### Calculated volume per atom, density and formation energy of crystals that contain antimony

Below are the volume per atom, density and formation energy of 9 crystals that contain antimony, obtained from PBEsol calculations in Quantum ESPRESSO.

| crystal | volume per atom (Å³) | density (g/cm³) | formation energy (eV/atom) |
|---|---|---|---|
| Al6SbAs4P (Cm) | 23.4 | 3.63 | −0.390 |
| AlB3SbN3 (Cm) | 12.3 | 3.76 | −0.426 |
| AlBSbN (P3m1) | 14.4 | 4.99 | −0.224 |
| Ga3SbAs2 (P3m1) | 24.6 | 5.41 | −0.218 |
| In4SbAs2P (Cm) | 28.9 | 5.46 | −0.145 |
| In8SbAs4PN2 (P1) | 24.8 | 5.86 | 0.020 |
| KHgSb (P6_3/mmc) | 33.5 | 5.97 | −0.365 |
| NiSb (zinc blende) | 22.3 | 6.73 | 0.244 |
| CdSb (Pbca) | 28.4 | 6.85 | −0.004 |

Ordered by formation energy, the crystals fall roughly into the same order of density. One departure from this trend concerns Ga3SbAs2 and KHgSb. Although the formation energy of Ga3SbAs2 is higher (−0.218 eV/atom versus −0.365 eV/atom), its density is lower (5.41 g/cm³ versus 5.97 g/cm³). Splitting the table into the 3 crystals that contain aluminium and the rest gives a mean formation energy of −0.347 eV/atom for the first group and −0.078 eV/atom for the second. The lowest formation energy, −0.426 eV/atom, belongs to AlB3SbN3, and the highest, 0.244 eV/atom, to NiSb.